The table below lists the minimum optical phonon frequency, elastic constant C33 and bulk modulus of 15 crystals that contain copper, as I calculated them with PET-OMAD-S in UPET.

```
crystal,min. optical phonon at Γ (cm⁻¹),C33 (GPa),bulk modulus (GPa)
Al6CuAg (P4/mmm),74.9,141,88
TiCu (P4/nmm),176.2,196,133
Li2CuSb (P6_3/mmc),-104.9,73,45
Al4CuRh (I422),130.5,179,115
Cu2As (P4/nmm),71.5,204,116
CuAgPdSb (P3m1),78.4,161,98
Al2CuPt (P-6m2),87.1,245,125
La2Cu2SnPb (P-6m2),-69.2,70,66
LiCuSb (P6_3mc),64.8,86,66
GaCuBTe4 (I-4),61.3,47,43
Al4CuAg (P4/mmm),65.2,103,84
AlCuAg (P3m1),106.5,208,111
Cu2AgAuSn2 (I4mm),50.2,165,96
AlCuAg (R3m),90.0,194,114
Cu2HgBr4 (I-42m),31.9,19,17
```

- Crystals with a higher bulk modulus mostly have a higher elastic constant C33 as well.
- The tendency does not hold for TiCu and AlCuAg (P3m1). The bulk modulus of TiCu is higher (133 GPa against 111 GPa), but its elastic constant C33 (196 GPa) is lower than that of AlCuAg (P3m1) (208 GPa).
- In this table the highest bulk modulus belongs to TiCu, with 133 GPa, and the lowest bulk modulus to Cu2HgBr4, with 17 GPa.

The phonon frequencies in this table include imaginary ones, which I have entered as negative values. Each of them indicates that the structure is not stable in the form shown.